### Density and mean nearest-neighbour distance of crystals that contain antimony

We calculate the density and mean nearest-neighbour distance of 11 crystals that contain antimony with PBE in VASP and collect the values in the table below. The mean atomic mass does not come from the calculations. It follows from the formula.

| crystal | structure | mean atomic mass (u) | density (g/cm³) | mean nearest-neighbour distance (Å) |
|---|---|---|---|---|
| Pd6Bi3SbSe4 | Cm | 121.7 | 9.0 | 2.583 |
| InSb3Te4Se2 | Cm | 114.8 | 5.9 | 2.898 |
| Al2Ga6Sb2AsP5 | Pm | 59.1 | 4.2 | 2.428 |
| Al4Ga2Sb4AsP | P3m1 | 70.0 | 4.3 | 2.561 |
| CaGa2Sb2 | R-3m | 84.6 | 4.9 | 2.739 |
| GaPt6Sb | P4/mmm | 170.2 | 17.5 | 2.800 |
| Ga4InSb5 | R3m | 100.3 | 5.3 | 2.705 |
| Zn2SnSbP | P4mm | 80.4 | 5.3 | 2.723 |
| K4Sb3 | Cmcm | 74.5 | 3.0 | 3.303 |
| Al2In5Sb7 | R3m | 105.7 | 5.1 | 2.792 |
| TaSbS5 | Cmcm | 66.1 | 3.1 | 2.375 |

A higher mean atomic mass tends to go with a higher density. K4Sb3 and Al2Ga6Sb2AsP5 go against this tendency: K4Sb3 has the higher mean atomic mass (74.5 u against 59.1 u), yet its density is lower (3.0 g/cm³ against 4.2 g/cm³). We compare the two factors of the density. The mean atomic mass of K4Sb3 is higher, which raises its density, but its volume per atom of 41.49 Å³ exceeds the 23.34 Å³ of Al2Ga6Sb2AsP5 by enough that K4Sb3 is still the less dense crystal. GaPt6Sb has the highest density in the table, 17.5 g/cm³, and K4Sb3 the lowest, 3.0 g/cm³.